Reading a table of crystals of space group P-3m1 that contain sulfur: longitudinal speed of sound, lattice parameter a, Poisson's ratio and density

We begin with a table of 6 crystals of space group P-3m1 that contain sulfur, giving the longitudinal speed of sound, lattice parameter a, Poisson's ratio and density of each as calculated with r2SCAN in the program VASP.

| crystal | longitudinal speed of sound (km/s) | a (Å) | Poisson's ratio | density (g/cm³) |
|---|---|---|---|---|
| Ge3SeS2 | 5.2 | 3.8693 | 0.2071 | 4.89 |
| Hf2SN2 | 5.6 | 3.5691 | 0.2877 | 9.81 |
| Pb2SeS | 3.5 | 4.2962 | 0.2632 | 7.78 |
| Pb3SeS2 | 3.6 | 4.2727 | 0.2652 | 7.68 |
| Cd3SeS2 | 4.5 | 3.9156 | 0.2978 | 6.26 |
| Sn3SeS2 | 4.3 | 4.1595 | 0.2634 | 5.44 |

The order by longitudinal speed of sound and the order by lattice parameter a are mirror images of each other throughout the table. Looking down the longitudinal speed of sound column, the values run from 3.5 km/s for Pb2SeS up to 5.6 km/s for Hf2SN2.